For 20 films with (11-20) faces, the electron affinity, ionisation energy and band gap were computed with LAK using VASP 6.6.1, and the results are given in the table. The geometries come from an earlier relaxation with PBEsol.

| crystal | crystal structure | film | electron affinity (eV) | ionisation energy (eV) | band gap (eV) |
|---|---|---|---|---|---|
| AlN(11-20) | wurtzite | 9.3 Å | 2.6 | 6.122 | 3.6 |
| AlInP2(11-20) | R3m | 8.0 Å | 3.9 | 5.926 | 2.0 |
| Cs2BrCl(11-20) | R-3m | 5.0 Å | 1.0 | 5.866 | 4.8 |
| Ga4InP5(11-20) | R3m | 7.8 Å | 4.0 | 5.728 | 1.8 |
| MgO(11-20) | P6_3/mmc | 8.7 Å | 2.1 | 5.644 | 3.6 |
| MgZnCd3Te5(11-20) | R3m | 9.0 Å | 3.3 | 5.580 | 2.2 |
| Mg2AsCl(11-20) | R3m | 4.4 Å | 3.5 | 5.579 | 2.0 |
| GaIn4As2P3(11-20) | R3m | 6.2 Å | 4.5 | 5.398 | 0.9 |
| InAgO2(11-20) | R-3m | 6.6 Å | 4.4 | 5.345 | 0.9 |
| Si3Sn(11-20) | P3m1 | 6.0 Å, H-capped | 2.8 | 5.345 | 2.6 |
| InAlN2(11-20) | R3m | 8.3 Å | 4.0 | 5.337 | 1.3 |
| AlBN2(11-20) | P3m1 | 5.7 Å | 2.5 | 5.291 | 2.7 |
| Al2SbP(11-20) | P3m1 | 8.2 Å | 3.6 | 5.289 | 1.7 |
| Be3Si3SbP5(11-20) | – | 11 Å, Sb at the surface | 4.5 | 5.124 | 0.6 |
| Al4C3(11-20) | R-3m | 8.3 Å | 3.6 | 4.888 | 1.3 |
| GaInSb2(11-20) | P3m1 | 8.9 Å | 3.7 | 4.883 | 1.2 |
| LiCoO2(11-20) | R-3m | 8.4 Å | 4.4 | 4.875 | 0.5 |
| YHSe(11-20) | P-6m2 | 5.7 Å | 3.0 | 4.630 | 1.6 |
| Mg3P2(11-20) | P-3m1 | 12.4 Å | 2.9 | 4.554 | 1.6 |
| ScAlN2(11-20) | – | 8 Å, Al at the surface | 2.7 | 3.827 | 1.2 |

The 6 crystals that contain indium have a mean electron affinity of 4.1 eV, compared with 3.0 eV for the rest. There is a general tendency for the electron affinity to be smaller when the band gap is larger. Compared with ScAlN2(11-20), AlInP2(11-20) has a larger band gap (2.0 eV versus 1.2 eV) but a larger electron affinity (3.9 eV versus 2.7 eV), contrary to the general pattern. The comparison of Ga4InP5(11-20) with Al4C3(11-20) also runs against the tendency. With a band gap of 1.8 eV, compared with 1.3 eV for Al4C3(11-20), Ga4InP5(11-20) has the larger band gap of the two, but its electron affinity is larger: 4.0 eV against 3.6 eV.